### Crystals that contain hafnium: longitudinal speed of sound, transverse speed of sound, bulk modulus and volume per atom

This table gives 11 crystals that contain hafnium with their longitudinal speed of sound, transverse speed of sound, bulk modulus and volume per atom, calculated in SevenNet with SevenNet-l3i5. These calculations do not show whether all of these crystals can be made. Some exist only on paper.

```
crystal     structure  longitudinal speed of sound (km/s)  transverse speed of sound (km/s)  bulk modulus (GPa)  volume per atom (Å³)
HfVSiC            R3m                               5.993                             2.990                 199                 13.47
HfSi7C8          P3m1                               8.335                             4.383                 192                 11.17
HfNiO3            R3c                               5.710                             2.928                 175                 11.43
SrHf2PbO6      P4/mmm                               5.686                             3.173                 164                 14.28
Zr3Hf2O10        C2/m                               6.877                             3.551                 238                 11.19
Hf3VN4          Pm-3m                               5.994                             2.979                 285                 11.26
ZrHfN2             C2                               6.348                             3.441                 253                 11.95
HfGeO4           Cmmm                               6.748                             3.720                 210                 11.23
K4ZrHfF12          C2                               3.978                             2.073                  40                 15.12
Y4Zr3HfO14       R-3m                               6.968                             3.862                 166                 13.48
Hf5SN5O            Cm                               4.819                             2.435                 163                 13.15
```

The transverse speed of sound of HfSi7C8, 4.383 km/s, is the highest in the table. That of K4ZrHfF12, 2.073 km/s, is the lowest. Transverse speed of sound tends to be higher where longitudinal speed of sound is higher. Hf3VN4 and SrHf2PbO6 go against this: Hf3VN4 has the higher longitudinal speed of sound (5.994 km/s against 5.686 km/s) but the lower transverse speed of sound (2.979 km/s against 3.173 km/s).